Computed distance to the site's neighbours, density of states near the Fermi level and substitution energy of point defects in crystals that contain phosphorus

Here are 10 point defects in crystals that contain phosphorus with their distance to the site's neighbours, density of states near the Fermi level and substitution energy, calculated with PBE using the unnamed code.

```
crystal       crystal structure                             defect  mean distance to neighbours (Å)  DOS within 0.4 eV of the Fermi level (states/eV per atom)  substitution energy (eV)
AlGa2PN2                   P3m1          C-doped, cell of 36 atoms                           1.9965                                                        0.1                     0.809
TaWMoP3                    P3m1          C-doped, cell of 24 atoms                           2.3669                                                        0.4                     1.730
Al2Ga2AsPN2                  P2         Si-doped, cell of 32 atoms                           2.3963                                                        0.2                     1.903
CoWP                       Pnma         Zn-doped, cell of 24 atoms                           2.4026                                                        0.7                     2.701
GdPd2P2                  I4/mmm         Li-doped, cell of 25 atoms                           2.4632                                                        0.5                    -0.323
TaNb2P3                   P-6m2          V-doped, cell of 24 atoms                           2.4807                                                        0.3                     0.647
MnPTe3                        –  Ge-doped, sheet, cell of 30 atoms                           2.5377                                                        0.5                    -0.613
Nb2AsP                     Imm2         Si-doped, cell of 36 atoms                           2.5991                                                        0.3                     0.761
NbCrP                      Pnma         Ni-doped, cell of 24 atoms                           2.6663                                                        0.8                    -0.436
Sr4Sn2BiSbP4               I4mm         Ba-doped, cell of 24 atoms                           3.2541                                                        0.3                     0.021
```

Looking at distance to the site's neighbours, Ba-doped Sr4Sn2BiSbP4 comes out highest at 3.2541 Å and C-doped AlGa2PN2 lowest at 1.9965 Å. Crystals with a higher substitution energy mostly have a smaller distance to the site's neighbours, though not in every case. Against this, Zn-doped CoWP has a higher substitution energy than C-doped AlGa2PN2 (2.701 eV against 0.809 eV), while its distance to the site's neighbours is larger: 2.4026 Å against 1.9965 Å. The defects are neutral, and their energies are for atoms exchanged with the pure elements.